Table of density of states near the Fermi level, change in volume per atom and distance to the site's neighbours for point defects in crystals that contain tin

This table holds 8 point defects in crystals that contain tin. Its columns give the density of states near the Fermi level, change in volume per atom and distance to the site's neighbours. All values came from LDA calculations in SIESTA 5.4.2.

| crystal | crystal structure | defect | DOS within 0.4 eV of the Fermi level (states/eV per atom) | change in volume (%) | mean distance to neighbours (Å) |
|---|---|---|---|---|---|
| Si3Sn | C2/m | 25% Ga | 0.115 | -3.271 | 2.468 |
| Mg6SnAs | Amm2 | 16.7% Ag | 0.317 | -6.489 | 3.033 |
| SnO | P4/nmm | 12.5% In | 0.119 | -1.733 | 2.281 |
| CdSn5O6 | Pmm2 | F-doped, cell of 24 atoms | 0.132 | 0.043 | 2.369 |
| TiSnSe2S2 | P3m1 | 12.5% P | 0.303 | -1.335 | 2.568 |
| SiSn | R-3m | 7.14% Al | 0.232 | -1.749 | 2.541 |
| Sn4Te3S5 | Cm | 25% Al | 0.370 | -5.082 | 2.531 |
| Si5Ge4Sn | R3m | 25% Sb | 0.348 | 5.293 | 2.612 |

Distance to the site's neighbours and density of states near the Fermi level tended to rise together. A larger distance to the site's neighbours usually came with a higher density of states near the Fermi level. Compare Mg6SnAs with 16.7% Ag with Sn4Te3S5 with 25% Al. The distance to the site's neighbours of Mg6SnAs with 16.7% Ag was 3.033 Å, that of Sn4Te3S5 with 25% Al was 2.531 Å. The density of states near the Fermi level came to 0.317 states/eV per atom and 0.370 states/eV per atom. So the density of states near the Fermi level of Mg6SnAs with 16.7% Ag was lower, against the tendency.

The highest density of states near the Fermi level belonged to Sn4Te3S5 with 25% Al. It came to 0.370 states/eV per atom. The lowest belonged to Si3Sn with 25% Ga, at 0.115 states/eV per atom. The distance to the site's neighbours was almost equal for SiSn with 7.14% Al (2.541 Å) and Sn4Te3S5 with 25% Al (2.531 Å). The density of states near the Fermi level was not: 0.232 states/eV per atom and 0.370 states/eV per atom.